This table gives the band gaps of 14 crystals of four elements. The figures were calculated, using r2SCAN0 within VASP 6.6.1. Note for reference: the atomic positions and cells were relaxed with PBE before these calculations were run. The mean atomic mass in the table is not a calculated result. It follows directly from the chemical formula.

| crystal | structure | mean atomic mass (u) | band gap (eV) |
|---|---|---|---|
| BaSrHf2O6 | Imm2 | 68 | 6.5 |
| La2MgTiO6 | R-3 | 45 | 5.9 |
| ZrSiN2O | Cc | 33 | 5.7 |
| ZrHf2TiO8 | C2/m | 52 | 5.1 |
| Ba2ZrTiO6 | P4mm | 51 | 5.0 |
| ZrTiPb2O6 | I4/m | 65 | 4.5 |
| Sc2AlInN4 | P2/m | 36 | 3.6 |
| LaZnNO | P4/nmm | 59 | 3.5 |
| Sc2AlGaN4 | P2/m | 30 | 3.4 |
| Ba2ScTaO6 | P4/mmm | 60 | 3.3 |
| Sc2AlInN4 | Cmmm | 36 | 3.1 |
| YSc2AlN4 | Cccm | 33 | 2.5 |
| YSc2AlN4 | P4/mmm | 33 | 2.3 |
| Ag5HgSbO6 | P-31c | 74 | 1.6 |

The mean atomic mass and the band gap show no obvious connection across these crystals. The 6 crystals that contain scandium have a mean band gap of 3.0 eV, the others a mean of 4.7 eV. For the band gap, the extremes are BaSrHf2O6 (6.5 eV) and Ag5HgSbO6 (1.6 eV), the former being the largest and the latter the smallest.